## Computed band gaps, crystals of space group I-4

Scope: 9 crystals of space group I-4. Quantities: band gaps. Method: PBEsol, run in Quantum ESPRESSO. The mean atomic mass is given for reference. It comes from the formula, not from the calculations.

| crystal | band gap (eV) | mean atomic mass (u) |
|---|---|---|
| BaCaW2O8 | 4.178 | 56 |
| KLaZrSnO6 | 3.753 | 48 |
| LiLaMo2O8 | 3.473 | 39 |
| ZrSi2GeO8 | 2.430 | 29 |
| CdGePbS4 | 1.965 | 74 |
| Ga4InP5 | 1.498 | 55 |
| ZnHgSnS4 | 1.196 | 73 |
| Ga2HgTe4 | 0.695 | 121 |
| HfSi4GeSb8 | 0.000 | 96 |

Sorting by mean atomic mass shows a tendency: a higher mean atomic mass is usually paired with a smaller band gap. One exception is BaCaW2O8 against ZrSi2GeO8: BaCaW2O8 has the higher mean atomic mass (56 u against 29 u), yet its band gap is larger (4.178 eV against 2.430 eV). Of all entries, BaCaW2O8 has the largest band gap (4.178 eV). The smallest belongs to HfSi4GeSb8 (0.000 eV).

Band gaps from PBEsol are usually underestimated relative to measurement.